We calculated the band gaps of 9 crystals of space group I4/mcm with MS2 in GPAW. The table reports the results. The crystal structures had been relaxed beforehand with a different method, r2SCAN. The column of mean atomic masses is taken from the formulas rather than computed.

| crystal | band gap (eV) | mean atomic mass (u) |
|---|---|---|
| PbS2 | 0.2 | 90 |
| ZnPbSe2 | 0.0 | 108 |
| InTlS2 | 1.0 | 96 |
| InTlSe2 | 0.8 | 119 |
| Ta5Ge3 | 0.0 | 140 |
| TlSe | 0.4 | 142 |
| InTlTe2 | 0.7 | 144 |
| Zr2Al | 0.0 | 70 |
| Ta5Si3 | 0.0 | 124 |

No clear trend links the band gap to the mean atomic mass here. Averaged over the 3 crystals that contain indium, the band gap is 0.8 eV. For the remaining crystals the mean is 0.1 eV. The band gap falls steadily in the series InTlS2 1.0 eV, InTlSe2 0.8 eV, InTlTe2 0.7 eV, in which one element descends its group.